VASP 6.6.1 calculations at the PBE level supplied the mean nearest-neighbour distance, longitudinal speed of sound and Debye temperature of the 7 crystals of space group Pmm2 collected here.

| crystal | mean nearest-neighbour distance (Å) | longitudinal speed of sound (km/s) | elastic Debye temperature (K) |
|---|---|---|---|
| ZnCdHg2SeS3 | 2.49 | 3.548 | 195.61 |
| MgZn2HgSe4 | 2.53 | 3.775 | 216.69 |
| AlInAsP | 2.48 | 5.160 | 329.31 |
| VNi2Si | 2.45 | 6.269 | 425.22 |
| Ca2ScTaO6 | 2.03 | 5.872 | 436.46 |
| Al3Ga3AsP5 | 2.39 | 6.454 | 447.54 |
| BaSrZr2O6 | 2.24 | 6.650 | 507.83 |

No other crystal in the table reaches the mean nearest-neighbour distance of MgZn2HgSe4, 2.53 Å, and none falls below that of Ca2ScTaO6, 2.03 Å. A larger mean nearest-neighbour distance generally goes with a lower Debye temperature here, although individual crystals may not follow it. One pair that goes against it is MgZn2HgSe4 and ZnCdHg2SeS3. Although MgZn2HgSe4 has the larger mean nearest-neighbour distance, 2.53 Å compared with 2.49 Å, its Debye temperature of 216.69 K is higher than the 195.61 K of ZnCdHg2SeS3. With mean nearest-neighbour distances of 2.49 Å and 2.48 Å, ZnCdHg2SeS3 and AlInAsP are almost level in mean nearest-neighbour distance, but not in Debye temperature, where they reach 195.61 K and 329.31 K.